Crystals that contain niobium: densities of states near the Fermi level from calculations

What you see in the table are the densities of states near the Fermi level of 7 crystals that contain niobium, calculated with PW91 using PySCF. We took the structures as relaxed with r2SCAN and did not relax them again. Unlike the other columns, the mean atomic mass is fixed by the formula alone.

<table>
<tr><th>crystal</th><th>structure</th><th>mean atomic mass (u)</th><th>DOS within 0.2 eV of the Fermi level (states/eV per atom)</th></tr>
<tr><td>NbB2</td><td>P6/mmm</td><td>38.18</td><td>0.339</td></tr>
<tr><td>TiNbRu2</td><td>P4/mmm</td><td>85.73</td><td>0.808</td></tr>
<tr><td>NbRu</td><td>CsCl type</td><td>96.99</td><td>1.458</td></tr>
<tr><td>NbAg</td><td>P4/nmm</td><td>100.39</td><td>0.833</td></tr>
<tr><td>TaNb</td><td>P4/nmm</td><td>136.93</td><td>1.459</td></tr>
<tr><td>NbW</td><td>P4/nmm</td><td>138.37</td><td>0.637</td></tr>
<tr><td>NbAu</td><td>P4/nmm</td><td>144.94</td><td>0.664</td></tr>
</table>

Sorting by mean atomic mass tells you little about the density of states near the Fermi level. The two don't follow each other in any obvious way in this set. If you scan the density of states near the Fermi level column, the top value belongs to TaNb with 1.459 states/eV per atom and the bottom value to NbB2 with 0.339 states/eV per atom.